I calculated the density of states near the Fermi level and work function of 12 sheets that contain sulfur with LDA, using VASP 6.6.1, and the values are collected below. The calculations start from structures previously relaxed with PBE+D3(BJ).

```
crystal                     form  DOS within 0.2 eV of the Fermi level (states/eV per atom)  work function (eV)
NbS2          parallel, S over S                                                      0.826               6.341
TaS2                    5 layers                                                      0.757               6.202
TaSnS4                  2 layers                                                      0.411               5.811
ReMoS4                  5 layers                                                      0.449               4.670
ReWS4                   2 layers                                                      0.445               4.533
TaMoS4              single layer                                                      0.486               6.185
ReWMo2S8                2 layers                                                      0.424               4.369
NbMoS4                  3 layers                                                      0.503               6.303
ZrMoS4                  2 layers                                                      0.617               6.391
NbSnS4                  4 layers                                                      0.429               5.986
HfTeS     turned 180°, S over Hf                                                      0.342               5.554
TiSeS     turned 180°, S over Ti                                                      0.276               5.704
```

- Broadly, the density of states near the Fermi level rises with the work function across the table, though not in every case.
- TaSnS4 and ReMoS4 go against this. TaSnS4 has the larger work function of the two (5.811 eV against 4.670 eV), but its density of states near the Fermi level of 0.411 states/eV per atom is lower than the 0.449 states/eV per atom of ReMoS4.
- The work function hardly separates NbS2 (6.341 eV) from NbMoS4 (6.303 eV), but the density of states near the Fermi level does, at 0.826 states/eV per atom and 0.503 states/eV per atom.